# Crystals that contain aluminium: longitudinal speed of sound, Poisson's ratio and density

The table below holds 12 crystals that contain aluminium. Its columns give the longitudinal speed of sound, Poisson's ratio and density. The values come from calculations with PET-OMat-S in UPET 0.3.1. Mean atomic mass needs no calculation of the crystal. The formula fixes it. A caution applies here. The calculations say nothing about whether each crystal can be made. Some are known only on paper.

| crystal | structure | longitudinal speed of sound (km/s) | Poisson's ratio | mean atomic mass (u) | density (g/cm³) |
|---|---|---|---|---|---|
| Al2In3Sb3As2 | Imm2 | 4.00 | 0.277 | 91 | 4.879 |
| AlCoPt | P3m1 | 4.73 | 0.313 | 94 | 11.450 |
| Ta3AlRu2 | P4/mmm | 4.77 | 0.314 | 129 | 12.997 |
| AlNi2As | Pmn2_1 | 5.22 | 0.356 | 55 | 6.782 |
| Al5FeCu4 | P4/mmm | 5.69 | 0.347 | 44 | 5.734 |
| TiAl2Ag | P-6m2 | 5.89 | 0.281 | 52 | 5.231 |
| Zn3Al3AsP2S3 | Cm | 6.05 | 0.266 | 43 | 3.365 |
| Al3Ga2As2P3 | R3m | 6.12 | 0.247 | 46 | 3.505 |
| Al2CoNi | Cmmm | 6.46 | 0.322 | 43 | 6.014 |
| CaAl2 | cubic Laves | 6.95 | 0.161 | 31 | 2.424 |
| CdAl2O4 | spinel | 7.41 | 0.322 | 33 | 5.024 |
| ScAl3N4 | P-43m | 9.30 | 0.290 | 23 | 3.250 |

ScAl3N4 has the highest longitudinal speed of sound here, 9.30 km/s. Al2In3Sb3As2 has the lowest, 4.00 km/s. Crystals with a higher longitudinal speed of sound mostly have a lower mean atomic mass. This is a tendency, not a strict rule. Compare Ta3AlRu2 with Al2In3Sb3As2. The longitudinal speed of sound of Ta3AlRu2 is higher, 4.77 km/s against 4.00 km/s. But the mean atomic mass of Ta3AlRu2 is higher, 129 u against 91 u.